For 12 crystals that contain arsenic, the table gives the minimum direct gap, mean nearest-neighbour distance and density that LDA calculations in Quantum ESPRESSO yield. The calculations do not produce the mean atomic mass. It follows from the formula.

```
crystal            minimum direct gap (eV)  mean nearest-neighbour distance (Å)  mean atomic mass (u)  density (g/cm³)
NiAs2 (C2/c)                         0.515                                2.268                  69.5            6.923
Ga2BAs3 (P3m1)                       0.174                                2.241                  62.5            5.432
Ga3As2P (I-4m2)                      0.896                                2.387                  65.0            5.093
Ga2AsP (I-42d)                       1.159                                2.361                  61.3            4.902
AlGa2As3 (I-4m2)                     0.870                                2.432                  65.2            4.885
KHgAs3O6 (R3)                        1.747                                1.869                  50.9            4.600
Al3In2As3P2 (R3m)                    0.828                                2.439                  59.7            4.260
Al3Sb2As (Imm2)                      1.062                                2.514                  66.6            4.206
SrMg2As2 (P-3m1)                     1.609                                2.738                  57.2            4.000
Al3As2P (Imm2)                       1.446                                2.383                  43.6            3.360
NaBeAs (P6_3/mmc)                    1.498                                2.470                  35.6            3.349
Al4AsP3 (Amm2)                       1.281                                2.362                  34.5            2.779
```

The minimum direct gap ranges from 0.174 eV for Ga2BAs3 to 1.747 eV for KHgAs3O6. The minimum direct gap and the mean atomic mass tend to move in opposite directions: a larger minimum direct gap usually comes with a lower mean atomic mass.

KHgAs3O6 runs against this tendency: its minimum direct gap is larger than that of Al4AsP3 (1.747 eV against 1.281 eV), yet its mean atomic mass is higher (50.9 u against 34.5 u). Al3Sb2As and Ga2BAs3 also break the tendency: Al3Sb2As has the larger minimum direct gap, 1.062 eV against 0.174 eV, but its mean atomic mass of 66.6 u is higher than the 62.5 u of Ga2BAs3. Crystals that contain gallium, 4 in this table, reach a mean minimum direct gap of 0.775 eV, while the others average 1.248 eV.